Listed here are density of states near the Fermi level and density for 10 crystals of space group R-3m. They were obtained from calculations with VASP 6.6.1 at the PBE level. Mean atomic masses follow from the formula of each crystal and are not results of the calculations.

```
crystal     DOS within 0.2 eV of the Fermi level (states/eV per atom)  mean atomic mass (u)  density (g/cm³)
PbBi                                                             0.56                 208.1           10.748
LaHgTe2                                                          0.67                 148.7            6.904
Al2Tl2CoAu                                                       0.57                 119.8            9.183
SrSm                                                             4.50                 119.0            4.196
WMo3                                                             0.59                 117.9           12.308
AlPt                                                             0.27                 111.0           12.184
Ag2TeSe                                                          0.52                 105.6            7.644
BaZrS2                                                           0.52                  73.2            5.144
HfAlC2                                                           0.54                  57.4            8.412
Al4Ni2AgRu                                                       0.30                  54.3            6.653
```

- The highest density of states near the Fermi level in the table belongs to SrSm (4.50 states/eV per atom), the lowest to AlPt (0.27 states/eV per atom).
- In general, the mean atomic mass is higher where the density of states near the Fermi level is higher. The relation is a tendency, not a rule.
- The tendency does not hold for SrSm compared with PbBi. With a higher density of states near the Fermi level (4.50 states/eV per atom, against 0.56 states/eV per atom for PbBi), SrSm has a lower mean atomic mass, 119.0 u against 208.1 u.
- A similar density of states near the Fermi level does not imply a similar mean atomic mass: PbBi and Al2Tl2CoAu have densities of states near the Fermi level of 0.56 states/eV per atom and 0.57 states/eV per atom, but mean atomic masses of 208.1 u and 119.8 u.

PBE generally overestimates volumes slightly, which makes the densities slightly too low.